Listed below are 20 crystals that contain zinc with their mean nearest-neighbour distance, formation energy, minimum optical phonon frequency and density. The values were calculated in SevenNet 0.13.0 at the SevenNet-l3i5 level.

\begin{tabular}{lrrrrr}
\hline
crystal & structure & mean nearest-neighbour distance (Å) & formation energy (eV/atom) & min. optical phonon at Γ (cm⁻¹) & density (g/cm³) \\
\hline
Zn5CdTe5O & P3m1 & 2.529 & -0.453 & -176 & 5.45 \\
Zn2Sn3S5 & I4/mmm & 2.551 & -0.413 & -112 & 4.83 \\
Zn3SnS4 & Cmmm & 2.581 & -0.444 & -96 & 4.96 \\
La6ZnGeC2 & P4/mmm & 2.802 & -0.284 & -72 & 5.90 \\
Mg3Zn3Se2S4 & Cm & 2.407 & -0.913 & -58 & 3.88 \\
Li2Zn2GaSb & Pm & 2.628 & -0.276 & 23 & 5.00 \\
CaZn3O4 & P3m1 & 2.035 & -1.728 & 29 & 4.56 \\
Zn3Ga2Pt3 & Pmm2 & 2.630 & -0.451 & 38 & 12.55 \\
MgZn2SnO4 & P3m1 & 2.032 & -1.573 & 40 & 5.03 \\
Zn3Ru2 & P4\_132 & 2.580 & -0.092 & 41 & 9.26 \\
Zn4SiS6 & Cc & 2.264 & -0.705 & 52 & 3.59 \\
MgZn2SeS2 & P3m1 & 2.389 & -0.970 & 53 & 3.70 \\
ZnGeSbP & I2\_12\_12\_1 & 2.465 & -0.068 & 62 & 4.93 \\
ZnSiSbP & I2\_12\_12\_1 & 2.408 & -0.111 & 80 & 4.40 \\
MgZn5O6 & Cm & 1.998 & -1.641 & 92 & 5.00 \\
Sc3Zn2GaO8 & Cm & 1.999 & -2.588 & 93 & 4.53 \\
HfZn2SiO6 & R3 & 1.893 & -2.312 & 104 & 6.83 \\
MgZnAl4O8 & Cm & 1.909 & -2.657 & 116 & 3.84 \\
MgZnGa4O8 & F-43m & 2.005 & -1.954 & 119 & 5.45 \\
CaZn3O4 & P-43m & 2.048 & -1.743 & 133 & 4.58 \\
\hline
\end{tabular}

Of the crystals in the table, La6ZnGeC2 had the largest mean nearest-neighbour distance, at 2.802 Å, and HfZn2SiO6 the smallest, at 1.893 Å. Crystals with a higher formation energy mostly had a larger mean nearest-neighbour distance as well. One counterexample was ZnGeSbP, whose formation energy of −0.068 eV/atom was higher than that of Zn3Ga2Pt3, at −0.451 eV/atom. Its mean nearest-neighbour distance, 2.465 Å, was nevertheless smaller than the 2.630 Å found for Zn3Ga2Pt3. A further exception was found for ZnSiSbP and Zn3SnS4: ZnSiSbP had the higher formation energy (−0.111 eV/atom against −0.444 eV/atom), yet its mean nearest-neighbour distance was smaller than that of Zn3SnS4 (2.408 Å against 2.581 Å).

The phonon frequencies below included negative values. By convention these represented imaginary frequencies, and they marked the structure as not stable in this form.